Computed formation energy and mean nearest-neighbour distance across crystals of space group Fm-3m

For each of 19 crystals of space group Fm-3m, the formation energy and mean nearest-neighbour distance were calculated with SevenNet-l3i5, using SevenNet 0.13.0, and are entered in the table.

| crystal | formation energy (eV/atom) | mean nearest-neighbour distance (Å) |
|---|---|---|
| Sr2TiGeO6 | -2.70 | 2.0924 |
| Li2TaNbO6 | -2.44 | 2.1470 |
| Mg2NbAlO6 | -2.33 | 2.0351 |
| YPb2BiO6 | -1.52 | 2.3034 |
| FeW3 | 0.16 | 2.7073 |
| Cs2LiAlH6 | -0.18 | 2.1169 |
| LaMg2NbO6 | -2.03 | 2.2307 |
| Ba2ZrNbO6 | -2.98 | 2.2549 |
| V3Si | -0.39 | 2.5650 |
| La2ScAlO6 | -3.34 | 2.0824 |
| La2TiMnS6 | -1.45 | 2.5048 |
| K2TaNbO6 | -2.55 | 2.1846 |
| TiCu7 | 0.08 | 2.6046 |
| MgGe2TeO6 | -1.10 | 2.0923 |
| Fe7Co | -0.04 | 2.5410 |
| BaBiO3 | -1.81 | 2.3705 |
| SrTi2SnO6 | -2.66 | 2.1361 |
| Fe7Cu | 0.07 | 2.5654 |
| SrTa2PbO6 | -2.47 | 2.2100 |

Of all entries, FeW3 shows the largest mean nearest-neighbour distance (2.7073 Å) and Mg2NbAlO6 the smallest (2.0351 Å). Where the mean nearest-neighbour distance is larger, the formation energy tends to be higher as well.

Compare Ba2ZrNbO6 with MgGe2TeO6: Ba2ZrNbO6 has the larger mean nearest-neighbour distance (2.2549 Å against 2.0923 Å) but the lower formation energy (-2.98 eV/atom against -1.10 eV/atom). Similar mean nearest-neighbour distance, different formation energy: Cs2LiAlH6 has 2.1169 Å and -0.18 eV/atom, SrTi2SnO6 has 2.1361 Å and -2.66 eV/atom.